## Crystals that contain tantalum and their band gap and effective electron mass

This section treats 14 crystals that contain tantalum. The table gives their band gap and effective electron mass, each computed with LAK in VASP. A relaxation with PBE precedes these calculations and fixes the crystal structures.

```
crystal    structure  band gap (eV)  electron mass (mₑ)
TaPb2SbS6       C2/m            0.7               0.255
Na2TaNbS6         R3            1.3               0.550
ScTaSn2O6       Pmm2            2.1               0.375
TaSbO5          I4mm            2.4               0.881
TiTaGaO6      P4_2nm            2.5               1.145
TaCd2BiO6        R-3            2.5               0.476
KLiTa2O6        Pmm2            2.8               0.522
Na2TaNbO6         R3            3.3               0.758
ScTa2AlO8       Imm2            3.4               0.985
TaNbAl2O8        I-4            3.6               3.269
LuScTa2O8       Imm2            3.8               1.070
Sc2TaNbO8         C2            3.9               2.278
Lu2TaNbO8         C2            4.1               3.070
Y2TaNbO8          C2            4.2               2.982
```

Among these crystals, TaNbAl2O8 has the largest effective electron mass, 3.269 mₑ, and TaPb2SbS6 the smallest, 0.255 mₑ. A larger effective electron mass tends to go with a larger band gap in this table. One exception concerns TaSbO5 and KLiTa2O6: TaSbO5 has the larger effective electron mass, 0.881 mₑ compared with 0.522 mₑ, but its band gap, 2.4 eV, is smaller than the 2.8 eV of KLiTa2O6. Averaged over the 6 crystals that contain niobium, the effective electron mass is 2.151 mₑ. For the rest of the table it is 0.714 mₑ.